Using VASP with SCAN, I obtained electron affinity, ionisation energy and band gap for 10 films that contain antimony. These are listed in the table. Before these calculations, I had relaxed the crystal structures with PBEsol.

```
crystal           crystal structure                     film  electron affinity (eV)  ionisation energy (eV)  band gap (eV)
Al2In3SbP4(010)                  Cm                    4.1 Å                     3.8                    5.71            1.9
Al6SbAs5(10-10)                P31m                   18.3 Å                     3.8                    5.37            1.6
AlSb(10-10)                wurtzite                   11.3 Å                     3.8                    5.04            1.2
Bi3SbTe3Se3(010)                 Cm                    4.2 Å                     3.6                    5.09            1.5
GaSb(110)               zinc blende                    4.3 Å                     3.9                    4.91            1.0
In5Sb2As3(110)                    –  11 Å, Sb at the surface                     4.0                    4.58            0.5
NaLiSb2Se4(010)                  Cm                   14.3 Å                     4.5                    4.92            0.4
Ga3Sb2As(100)                 I-4m2                    8.5 Å                     4.2                    4.67            0.5
InSb(110)               zinc blende                   13.9 Å                     4.0                    4.60            0.6
Ca2SbBr(11-20)                P-6m2                   10.6 Å                     3.1                    4.61            1.5
```

The largest band gap in the table belongs to Al2In3SbP4(010) (1.9 eV), the smallest to NaLiSb2Se4(010) (0.4 eV). The band gap and the electron affinity tend to move in opposite directions: a larger band gap usually comes with a smaller electron affinity. Al2In3SbP4(010) and Ca2SbBr(11-20) are an exception. Al2In3SbP4(010) has the larger band gap (1.9 eV against 1.5 eV). Yet its electron affinity is larger, at 3.8 eV against 3.1 eV.